The band gaps shown here were calculated for 7 crystals that contain oxygen with VASP at the RPBE level. The mean atomic masses were not computed but derived from the formulas.

```
crystal          band gap (eV)  mean atomic mass (u)
SiO2 (P4_32_12)           5.56                 20.03
SiO2 (I4_122)             4.89                 20.03
La2O3 (P-3m1)             3.89                 65.16
CaO (R-3m)                3.65                 28.04
SrO (rock salt)           3.41                 51.81
MgVCl2O (Cm)              0.60                 32.43
Ag2O (Pn-3m)              0.00                 77.25
```

Crystals with higher mean atomic masses mostly have smaller band gaps. La2O3 and MgVCl2O go against this. La2O3 has the higher mean atomic mass (65.16 u against 32.43 u), yet its band gap, 3.89 eV, is larger than that of MgVCl2O, 0.60 eV. At 5.56 eV, the band gap of SiO2 (P4_32_12) is the largest in the table. At 0.00 eV, that of Ag2O is the smallest.